Results for crystals of space group I4/mcm: volume per atom, minimum direct gap, density and formation energy

The table below lists the volume per atom, minimum direct gap, density and formation energy of 10 crystals of space group I4/mcm, which I calculated with LDA in CP2K 2026.2.

```
crystal  volume per atom (Å³)  minimum direct gap (eV)  density (g/cm³)  formation energy (eV/atom)
CsInSe2                31.085                     1.62              5.4                      -0.921
KInSe2                 26.381                     1.71              4.9                      -0.920
InTlSe2                26.367                     0.20              7.5                      -0.485
NaInSe2                23.821                     1.26              5.2                      -0.784
LaAlO3                 10.547                     3.41              6.7                      -3.661
AlBiO3                 10.506                     1.47              9.0                      -2.268
YAlO3                   9.662                     3.58              5.6                      -3.691
AlInO3                  9.654                     0.90              6.5                      -2.427
AlGaO3                  9.104                     0.66              5.3                      -2.325
ScAlO3                  8.987                     2.71              4.4                      -3.488
```

The minimum direct gap and the formation energy tended to move in opposite directions: where the minimum direct gap was larger, the formation energy was mostly lower. One exception was KInSe2: its minimum direct gap was larger than that of AlInO3 (1.71 eV against 0.90 eV), yet its formation energy was higher (-0.920 eV/atom against -2.427 eV/atom).